For 17 crystals of space group P3m1, the following table gives the elastic constant C33, volume per atom, minimum direct gap and minimum optical phonon frequency. All values were calculated with PBEsol, using VASP.

| crystal | C33 (GPa) | volume per atom (Å³) | minimum direct gap (eV) | min. optical phonon at Γ (cm⁻¹) |
|---|---|---|---|---|
| ScGaInN3 | 402.4 | 11.06 | 1.78 | 111 |
| B4Sb2AsP | 335.7 | 15.21 | 0.59 | 79 |
| ZnSiCS | 330.9 | 13.83 | 2.17 | 119 |
| MgBeO2 | 300.0 | 9.43 | 4.49 | 220 |
| MgGeN2 | 281.2 | 11.97 | 0.19 | 154 |
| YAl2InN4 | 258.8 | 13.44 | 1.31 | 52 |
| Zn2BeCd3S6 | 141.6 | 21.06 | 1.40 | 30 |
| MgZn2Cd3S6 | 116.3 | 22.51 | 1.37 | 28 |
| YScIn2N4 | 104.7 | 15.53 | 0.80 | 77 |
| Zn3CdTe3Se | 97.4 | 28.03 | 0.22 | 27 |
| Cd3HgSeS3 | 90.8 | 25.83 | 0.30 | 27 |
| MgZn5Te6 | 89.0 | 28.79 | 1.25 | 28 |
| MgHgS2 | 88.8 | 24.00 | 0.74 | 45 |
| Zn2CdTe3 | 84.7 | 29.96 | 0.81 | 30 |
| BaTiSe3 | 72.5 | 26.12 | 0.62 | 78 |
| NaLi5As2 | 60.1 | 17.25 | 1.21 | 75 |
| BeSnS2 | 27.4 | 21.63 | 0.67 | 59 |

No crystal in the table exceeds ScGaInN3 in elastic constant C33, which reaches 402.4 GPa there, and none falls below BeSnS2, at 27.4 GPa. By and large, the elastic constant C33 falls as the volume per atom rises in this table, so that a larger volume per atom usually means a lower elastic constant C33. The tendency has exceptions. One is Zn3CdTe3Se, which has a larger volume per atom than NaLi5As2 (28.03 Å³ against 17.25 Å³) but an elastic constant C33 of 97.4 GPa, higher than the 60.1 GPa of NaLi5As2.

Not every crystal considered here is necessarily one that can be made. Calculations of this type do not decide the question, and some of the crystals exist only on paper.